## Crystals of four elements, maximum atomic spin moments

Table of maximum atomic spin moments, calculated with TPSS in VASP, covering 11 crystals of four elements. The crystal structures used here come from relaxations done with LDA. The mean atomic mass needs no calculation beyond the formula.

| crystal | mean atomic mass (u) | max. spin moment of an atom (μB) |
|---|---|---|
| Sr2TiMnSe6 (Fm-3m) | 75.19 | 3.14 |
| Gd2MnRuO6 (Fm-3m) | 56.65 | 6.62 |
| Tm4CdHgS8 (F-43m) | 88.94 | 1.69 |
| La2MnRuO6 (Fm-3m) | 52.98 | 2.55 |
| SrHfFe2O6 (P4/mmm) | 47.38 | 0.94 |
| Sr2TiMnO6 (Fm-3m) | 37.40 | 2.54 |
| TiFeNiRe (P4mm) | 87.15 | 1.64 |
| SrFe2PbO6 (P4/mmm) | 50.25 | 2.77 |
| SrZrFe2O6 (P4/mmm) | 38.65 | 0.98 |
| TiFeIrRe (P4mm) | 120.54 | 1.62 |
| Sr2TiMnS6 (Fm-3m) | 47.04 | 2.50 |

Gd2MnRuO6 has the largest maximum atomic spin moment, at 6.62 μB. SrHfFe2O6 has the smallest, at 0.94 μB. In this table the maximum atomic spin moment and the mean atomic mass show no clear relation.